Calculations with PET-OMAD-S in UPET 0.3.1 supply the longitudinal speed of sound, Debye temperature and elastic constant C33 of 10 crystals that contain molybdenum, which the following table sets side by side.

| crystal | structure | longitudinal speed of sound (km/s) | elastic Debye temperature (K) | C33 (GPa) |
|---|---|---|---|---|
| Ta2WMoN4 | P3m1 | 6.714 | 603 | 720.03 |
| NbMo2CN2 | P3m1 | 7.858 | 668 | 648.29 |
| VMo3N4 | P-6m2 | 7.938 | 674 | 639.64 |
| Ru6WMo | P-6m2 | 6.083 | 452 | 571.07 |
| AlWMo2 | P4_2/mmc | 6.086 | 464 | 478.98 |
| AlRh2Mo | P4/mmm | 6.341 | 494 | 328.00 |
| InMo3S3 | P6_3/m | 3.485 | 260 | 290.78 |
| CaMoS4 | I4_1/a | 4.391 | 253 | 51.79 |
| SrMoS4 | I4_1/a | 3.879 | 209 | 49.19 |
| CaMoSe4 | I4_1/a | 3.316 | 173 | 44.85 |

Crystals with a higher Debye temperature mostly have a higher elastic constant C33 as well. With a Debye temperature of 674 K, VMo3N4 outranks Ta2WMoN4 at 603 K. Its elastic constant C33, however, comes out lower: 639.64 GPa for VMo3N4 against 720.03 GPa for Ta2WMoN4. AlRh2Mo likewise defies the tendency when set against Ru6WMo. Its Debye temperature reaches 494 K, while Ru6WMo stops at 452 K. Yet the elastic constant C33 of AlRh2Mo, 328.00 GPa, is lower than that of Ru6WMo, 571.07 GPa. Among the crystals, 3 contain nitrogen. Their mean elastic constant C33 is 669.32 GPa, against 259.24 GPa for all the others.